**Data on maximum zone-centre phonon frequency without LO shift and mean nearest-neighbour distance for crystals of three elements**

Listed below are 6 crystals of three elements with their maximum zone-centre phonon frequency without LO shift and mean nearest-neighbour distance, all calculated with r2SCAN in VASP.

```
crystal          structure  max. phonon at Γ, no LO shift (cm⁻¹)  mean nearest-neighbour distance (Å)
SnPbO3    cubic perovskite                                697.88                                2.202
ZrBeSi            P6_3/mmc                                676.26                                2.372
Ga2AsCl             Pmn2_1                                303.73                                2.434
Al2CoCu             P4/mmm                                368.97                                2.477
Cd2TeSe              I-42d                                179.43                                2.711
Cd2HgTe3             I-4m2                                147.18                                2.841
```

As a rule, though not always, the entries with a larger mean nearest-neighbour distance show a lower maximum zone-centre phonon frequency without LO shift. Al2CoCu and Ga2AsCl run against this tendency: Al2CoCu has the larger mean nearest-neighbour distance of the two (2.477 Å against 2.434 Å), yet its maximum zone-centre phonon frequency without LO shift is higher (368.97 cm⁻¹ against 303.73 cm⁻¹). Cd2HgTe3 has the largest mean nearest-neighbour distance in the table, at 2.841 Å, and SnPbO3 the smallest, at 2.202 Å.